Crystals of three elements compared by formation energy and elastic constant C11

I calculated the formation energy and elastic constant C11 for 16 crystals of three elements with MACE-MPA-0, using MACE 0.3.16, and put the results in the table below.

| crystal | structure | formation energy (eV/atom) | C11 (GPa) |
|---|---|---|---|
| VGaC2 | R3m | 0.29 | 271.47 |
| Mn2CoNi2 | I4mm | 0.01 | 330.26 |
| Al2CoB6 | R-3m | 0.01 | 428.79 |
| TiTaW2 | P4mm | -0.02 | 359.59 |
| Fe5Rh4Ir | P4/m | -0.02 | 288.52 |
| NaAlH4 | I-4m2 | -0.14 | 43.41 |
| TiNbSi4 | I4/mmm | -0.15 | 231.75 |
| Al4NiRu | R-3m | -0.40 | 164.88 |
| Ta3WC4 | Pm-3m | -0.43 | 735.14 |
| TiVGe | I4/mmm | -0.57 | 212.18 |
| Al4GaP5 | I-4m2 | -0.59 | 162.10 |
| Cd5TeSe4 | I-4m2 | -0.60 | 59.83 |
| Ti3AuC | Pm-3m | -0.61 | 296.66 |
| Hf5TaC4 | P-3m1 | -0.70 | 376.55 |
| ZrVN2 | P4/mmm | -1.30 | 364.89 |
| Mg3ZnO4 | Pm-3m | -2.49 | 257.62 |

The elastic constant C11 ranges from 43.41 GPa for NaAlH4 up to 735.14 GPa for Ta3WC4. As far as this table goes, the formation energy doesn't follow the elastic constant C11 in any consistent way. TiTaW2 and ZrVN2 are practically tied on elastic constant C11 (359.59 GPa vs. 364.89 GPa), while the formation energy differs clearly (-0.02 eV/atom vs. -1.30 eV/atom).